Below you will find 10 crystals of space group R3m that contain sulfur. Their minimum optical phonon frequency and volume per atom were calculated with r2SCAN, and VASP 6.6.1 was the program used.

```json
[
  {"crystal": "CdHgSeS", "min. optical phonon at Γ (cm⁻¹)": 25, "volume per atom (Å³)": 27.524},
  {"crystal": "Cd2SeS", "min. optical phonon at Γ (cm⁻¹)": 38, "volume per atom (Å³)": 27.138},
  {"crystal": "CdHgS2", "min. optical phonon at Γ (cm⁻¹)": 28, "volume per atom (Å³)": 25.805},
  {"crystal": "CdSnSeS", "min. optical phonon at Γ (cm⁻¹)": 51, "volume per atom (Å³)": 23.884},
  {"crystal": "AlAgSeS", "min. optical phonon at Γ (cm⁻¹)": 44, "volume per atom (Å³)": 23.432},
  {"crystal": "Cu3AsSe3S", "min. optical phonon at Γ (cm⁻¹)": 58, "volume per atom (Å³)": 20.602},
  {"crystal": "AlCuSeS", "min. optical phonon at Γ (cm⁻¹)": 63, "volume per atom (Å³)": 20.170},
  {"crystal": "PtGeTeS", "min. optical phonon at Γ (cm⁻¹)": 80, "volume per atom (Å³)": 20.141},
  {"crystal": "BeHgS2", "min. optical phonon at Γ (cm⁻¹)": 55, "volume per atom (Å³)": 19.701},
  {"crystal": "CrCuS2", "min. optical phonon at Γ (cm⁻¹)": 80, "volume per atom (Å³)": 16.331}
]
```

The largest volume per atom belongs to CdHgSeS, at 27.524 Å³. At the other end sits CrCuS2, whose volume per atom of 16.331 Å³ is the smallest in the table. Next, compare minimum optical phonon frequency and volume per atom. In this table, a higher minimum optical phonon frequency usually goes along with a smaller volume per atom. Not every pair follows it. Compare AlCuSeS and BeHgS2: the minimum optical phonon frequency of AlCuSeS is 63 cm⁻¹, that of BeHgS2 is 55 cm⁻¹, but for the volume per atom we find 20.170 Å³ for AlCuSeS and 19.701 Å³ for BeHgS2, so the volume per atom of AlCuSeS is larger. If we average separately, the 4 crystals that contain cadmium reach a mean volume per atom of 26.088 Å³, and the rest reach 20.063 Å³.